Calculated mean nearest-neighbour distance, work function and surface energy of films with (010) faces that contain oxygen

This table gives the mean nearest-neighbour distance, work function and surface energy of 7 films with (010) faces that contain oxygen. The values come from PBEsol calculations run in the unnamed code.

| crystal | crystal structure | film | mean nearest-neighbour distance (Å) | work function (eV) | surface energy (J/m²) |
|---|---|---|---|---|---|
| AlWO4(010) | P2_1/c | 4.5 Å | 1.809 | 4.61 | 1.060 |
| TiIrO4(010) | Cmmm | 6.4 Å | 1.902 | 5.94 | 0.932 |
| TiWO4(010) | Cmmm | 13.7 Å | 1.941 | 4.77 | 0.848 |
| TiTa2NbO8(010) | Imm2 | 3.4 Å | 1.949 | 5.12 | 1.132 |
| YWO4(010) | Cmmm | 6.9 Å | 2.002 | 3.87 | 0.597 |
| Sr3Fe2O5(010) | Immm | 5.7 Å | 2.067 | 2.50 | 1.115 |
| Sr2FeO3(010) | Immm | 7.6 Å | 2.070 | 2.11 | 0.970 |

In most cases, the crystal with the larger mean nearest-neighbour distance has the smaller work function. Some pairs break this pattern. Against the trend, the work function of TiTa2NbO8(010) is larger than that of AlWO4(010), at 5.12 eV against 4.61 eV. This holds although the mean nearest-neighbour distance of TiTa2NbO8(010) is larger, at 1.949 Å against 1.809 Å.

The 3 crystals that contain titanium have a mean work function of 5.28 eV. The other crystals have a mean of 3.27 eV. TiIrO4(010) has the largest work function, with 5.94 eV. Sr2FeO3(010) has the smallest, with 2.11 eV.